The following values of the band gap and effective electron mass refer to 14 crystals of three elements and were obtained from PBEsol+D3(BJ) calculations performed with SIESTA. The structural parameters on which these values rest were obtained in an earlier relaxation with PBEsol. While the other quantities are calculated, the mean atomic mass is fixed by the chemical formula.

| crystal | mean atomic mass (u) | band gap (eV) | electron mass (mₑ) |
|---|---|---|---|
| Si2As2O (Cmc2_1) | 44 | 1.1 | 0.37 |
| MgAl2C2 (P-3m1) | 20 | 1.6 | 0.36 |
| Si2GeO6 (C222) | 25 | 4.3 | 0.59 |
| GaB2Sb3 (Cc) | 76 | 0.4 | 0.28 |
| Ga2BP3 (Imm2) | 41 | 0.7 | 0.33 |
| AlB2N3 (I-4m2) | 15 | 3.0 | 0.43 |
| NaGaTe2 (I-42d) | 87 | 1.5 | 0.19 |
| NaBiS2 (Cmmm) | 74 | 0.9 | 0.13 |
| SrMgF4 (P4/mmm) | 31 | 5.7 | 0.51 |
| Ga3AsP2 (Cm) | 58 | 1.0 | 0.16 |
| GaCuTe2 (I-42d) | 97 | 0.5 | 0.05 |
| SrZnF4 (P4/mmm) | 38 | 4.2 | 0.47 |
| La4S3O3 (P2/m) | 70 | 1.1 | 0.74 |
| AlInAs2 (P-4m2) | 73 | 0.7 | 0.06 |

The effective electron mass ranges from 0.05 mₑ for GaCuTe2 to 0.74 mₑ for La4S3O3. For most pairs of crystals in the table, the one with the larger effective electron mass also has the larger band gap. One departure from this pattern concerns La4S3O3 and AlB2N3. The effective electron mass of La4S3O3 is larger (0.74 mₑ against 0.43 mₑ), while its band gap is smaller (1.1 eV against 3.0 eV). Of the crystals listed, 3 contain oxygen. Their effective electron mass averages 0.57 mₑ, while the remaining crystals average 0.27 mₑ. As a rule, the band gaps obtained with PBEsol+D3(BJ) are smaller than measured band gaps.